A computational survey of mean nearest-neighbour distance and minimum direct gap in crystals that contain oxygen

Using VASP 6.6.1 at the PBEsol level, we have calculated the mean nearest-neighbour distance and minimum direct gap of 17 crystals that contain oxygen. The results are collected in the table below.

| crystal | structure | mean nearest-neighbour distance (Å) | minimum direct gap (eV) |
|---|---|---|---|
| Y4ZnN4O | P-43m | 2.05 | 0.444 |
| GaHO2 | R-3m | 1.98 | 1.091 |
| Rb2Se2SN2O3 | Pm | 1.77 | 1.178 |
| MgZn4O5 | C2/m | 2.12 | 1.641 |
| GaAgO2 | P6_3/mmc | 2.02 | 1.839 |
| Zn4SiGeO8 | P3m1 | 1.82 | 1.878 |
| SrTiO3 | Imma | 2.08 | 1.915 |
| TiO2 | I4/m | 1.85 | 2.267 |
| Ba2CeZrO6 | P4/mmm | 2.30 | 2.397 |
| TaAlO4 | P-4m2 | 1.91 | 3.007 |
| KNaTiO3 | C2/c | 2.07 | 3.684 |
| Zr2HfSnO8 | I-42m | 2.04 | 3.726 |
| ZrHfO4 | P-42_1m | 2.08 | 3.752 |
| TiSiO4 | Imm2 | 1.67 | 3.964 |
| LuNbO4 | I4_1/amd | 1.90 | 4.027 |
| ZrSiO4 | C2/m | 1.76 | 4.343 |
| Y2HfO5 | Cmcm | 2.10 | 4.371 |

Within this set, the mean nearest-neighbour distance shows no evident dependence on the minimum direct gap. Values of the mean nearest-neighbour distance range from 1.67 Å for TiSiO4 to 2.30 Å for Ba2CeZrO6.

Whether all of these crystals can actually be prepared is not addressed by calculations of this type, and several exist only in theory.